## Computed values of mean nearest-neighbour distance, work function and surface energy for films with (100) faces

The table lists the mean nearest-neighbour distance, work function and surface energy of 6 films with (100) faces, as calculated with r2SCAN+D4 in the unnamed plane-wave code.

| crystal | crystal structure | film | mean nearest-neighbour distance (Å) | work function (eV) | surface energy (J/m²) |
|---|---|---|---|---|---|
| Sr2As(100) | I4/mmm | 4.8 Å | 3.118 | 2.132 | 0.3 |
| Ga2AgAsSe2(100) | I-4m2 | 10.0 Å | 2.440 | 4.498 | 0.6 |
| LaInO(100) | P4/nmm | 6.1 Å | 2.537 | 2.806 | 0.8 |
| Ba2Sr2P2O(100) | I4/mmm | 7.2 Å | 2.760 | 2.521 | 1.0 |
| Th2Ga(100) | I4/mcm | 11.2 Å | 3.054 | 2.802 | 1.7 |
| MgZn4O5(100) | C2/m | 8.7 Å | 1.974 | 4.901 | 2.5 |

Of all entries, the work function is largest for MgZn4O5(100) (4.901 eV) and smallest for Sr2As(100) (2.132 eV). Crystals with a larger mean nearest-neighbour distance tend to have a smaller work function. An exception is formed by Th2Ga(100) and Ba2Sr2P2O(100): the mean nearest-neighbour distance of Th2Ga(100) (3.054 Å) is larger than that of Ba2Sr2P2O(100) (2.760 Å), yet its work function (2.802 eV) is larger than that of Ba2Sr2P2O(100) (2.521 eV).